## Volume per atom, formation energy, density of states near the Fermi level and density of crystals of space group P4/nmm

Listed here are 8 crystals of space group P4/nmm together with their volume per atom, formation energy, density of states near the Fermi level and density, each obtained from an AM05 calculation in VASP 6.6.1.

| crystal | volume per atom (Å³) | formation energy (eV/atom) | DOS within 0.2 eV of the Fermi level (states/eV per atom) | density (g/cm³) |
|---|---|---|---|---|
| TiPdGe | 15.46 | -0.48 | 0.80 | 8.126 |
| CaZn2Si2 | 17.55 | -0.29 | 0.21 | 4.296 |
| CaZn2Ga2 | 18.48 | -0.34 | 0.32 | 5.576 |
| ThBiTe | 30.16 | -0.92 | 0.47 | 10.436 |
| BaMgSi | 27.43 | -0.40 | 0.11 | 3.829 |
| AgMo | 16.16 | 0.42 | 0.76 | 10.474 |
| NiPtGe | 13.38 | -0.43 | 0.16 | 13.502 |
| TaMo | 16.33 | -0.13 | 0.58 | 14.081 |

In this table, the volume per atom and the formation energy show no clear relation to each other. AgMo and TaMo have nearly the same volume per atom, 16.16 Å³ and 16.33 Å³, but clearly different formation energies, 0.42 eV/atom and -0.13 eV/atom.